Table of c-axis product of resistivity and mean free path and Drude plasma energy for crystals that contain tin

Below are 10 crystals that contain tin. For each one, VASP 6.6.1 calculations at the PBEsol level give the c-axis product of resistivity and mean free path and Drude plasma energy shown.

\begin{tabular}{lrr}
\hline
crystal & c-axis product of resistivity and mean free path (×10⁻¹⁶ Ω m²) & Drude plasma energy (eV) \\
\hline
LuAuSn (P6\_3mc) & 122.944 & 2.147 \\
Ge2SnPb (R3m) & 71.132 & 2.167 \\
Cu2AuPdSn2 (I4mm) & 18.744 & 6.808 \\
Mn2Sn (P6\_3/mmc) & 14.992 & 3.855 \\
AuPdSn2 (P-3m1) & 12.729 & 6.893 \\
Ni3AuSn2 (P6/mmm) & 9.365 & 4.620 \\
InAu2Sn (P3m1) & 9.008 & 7.517 \\
Ni3CuSn2 (P6/mmm) & 8.345 & 4.578 \\
SiSn (I-4m2) & 7.932 & 9.384 \\
Si3Sn (P-4m2) & 6.981 & 9.334 \\
\hline
\end{tabular}

Sort the table by Drude plasma energy, and the c-axis product of resistivity and mean free path mostly decreases along it. Compare AuPdSn2 and Ni3CuSn2: the Drude plasma energy is 6.893 eV for AuPdSn2 and 4.578 eV for Ni3CuSn2, while the c-axis product of resistivity and mean free path is 12.729 ×10⁻¹⁶ Ω m² and 8.345 ×10⁻¹⁶ Ω m². So AuPdSn2 has the higher Drude plasma energy but a larger c-axis product of resistivity and mean free path. The Drude plasma energy is highest for SiSn, at 9.384 eV, and lowest for LuAuSn, at 2.147 eV. The Drude plasma energy is 2.147 eV for LuAuSn and 2.167 eV for Ge2SnPb, almost equal. The c-axis product of resistivity and mean free path, however, is 122.944 ×10⁻¹⁶ Ω m² for LuAuSn and 71.132 ×10⁻¹⁶ Ω m² for Ge2SnPb.